### Crystals of space group Imma: computed lattice parameter b and maximum zone-centre phonon frequency without LO shift

The table below lists lattice parameter b and maximum zone-centre phonon frequency without LO shift for 14 crystals of space group Imma, all calculated with rigid-ion Morse in LAMMPS.

| crystal | b (Å) | max. phonon at Γ, no LO shift (cm⁻¹) |
|---|---|---|
| BaZrSn2O7 | 7.66 | 1099.62 |
| BaTi2SnO7 | 7.41 | 1095.44 |
| MgZnSiO4 | 5.81 | 900.00 |
| ZnCoSiO4 | 5.81 | 892.73 |
| MgAl2O4 | 5.70 | 875.26 |
| TiMnO3 | 7.59 | 859.55 |
| SrSnO3 | 8.10 | 859.36 |
| MgZnGeO4 | 5.86 | 858.65 |
| ScAlO3 | 7.54 | 854.07 |
| LiTiCrO4 | 5.96 | 841.44 |
| MgCoGeO4 | 5.89 | 834.99 |
| Mg2ZrO4 | 6.35 | 808.20 |
| TiMnZnO4 | 5.99 | 759.27 |
| CaMnSnO4 | 6.44 | 758.01 |

The highest maximum zone-centre phonon frequency without LO shift in the table belongs to BaZrSn2O7, at 1099.62 cm⁻¹, and the lowest to CaMnSnO4, at 758.01 cm⁻¹. Knowing the lattice parameter b of a crystal here tells you little about its maximum zone-centre phonon frequency without LO shift.